Calculated density and volume per atom for crystals of space group R3m that contain phosphorus

This table holds calculated density and volume per atom for 6 crystals of space group R3m that contain phosphorus. The method is CHGNet 0.3.0, and the program is the chgnet package. The mean atomic mass is not a calculated result. It follows from the formula.

| crystal | mean atomic mass (u) | density (g/cm³) | volume per atom (Å³) |
|---|---|---|---|
| Al8Sb4AsP3 | 54 | 3.63 | 24.92 |
| Fe3PO7 | 28 | 3.85 | 12.17 |
| Ga5As4P | 68 | 4.91 | 22.99 |
| In4AsP3 | 78 | 4.79 | 27.18 |
| Al3Ga4As6P | 60 | 4.30 | 23.19 |
| B5As2P2N | 28 | 4.04 | 11.51 |

The volume per atom ranges from 11.51 Å³ for B5As2P2N up to 27.18 Å³ for In4AsP3. Crystals with a higher mean atomic mass mostly have a larger volume per atom too. Ga5As4P and Al8Sb4AsP3 go against this. Ga5As4P has the higher mean atomic mass, 68 u to 54 u, while its volume per atom of 22.99 Å³ is smaller than the 24.92 Å³ of Al8Sb4AsP3.